The following table gives calculated values of band gaps for 11 crystals of space group C2/m. The calculations were carried out in VASP at the G0W0@PBEsol level. As a preliminary step, the crystal structures had been relaxed with PBEsol, and these structures were then used unchanged. The mean atomic mass listed for each crystal follows from its formula alone and does not come from the calculations.

| crystal | band gap (eV) | mean atomic mass (u) |
|---|---|---|
| Rb2TeSe4 | 1.544 | 88 |
| Li2LaBiS4 | 2.812 | 61 |
| Ta2ZnO6 | 5.677 | 58 |
| Si2Ge | 0.962 | 43 |
| Cs2LiGaH4F2 | 4.692 | 38 |
| In2Si2O7 | 4.997 | 36 |
| V2ZnO6 | 3.863 | 29 |
| Mg2As2O7 | 5.855 | 28 |
| Li2ZnGeO4 | 4.848 | 27 |
| Be3CdF8 | 8.953 | 24 |
| Si3GeO8 | 6.611 | 24 |

The band gap of Be3CdF8, 8.953 eV, is the largest in the set, whereas that of Si2Ge, 0.962 eV, is the smallest. On the whole, the band gap is smaller where the mean atomic mass is higher, even if not every pair of crystals follows this pattern. One pair that departs from this trend is Ta2ZnO6 and V2ZnO6. Although the mean atomic mass of Ta2ZnO6 is higher (58 u compared with 29 u), its band gap of 5.677 eV is larger than the 3.863 eV found for V2ZnO6.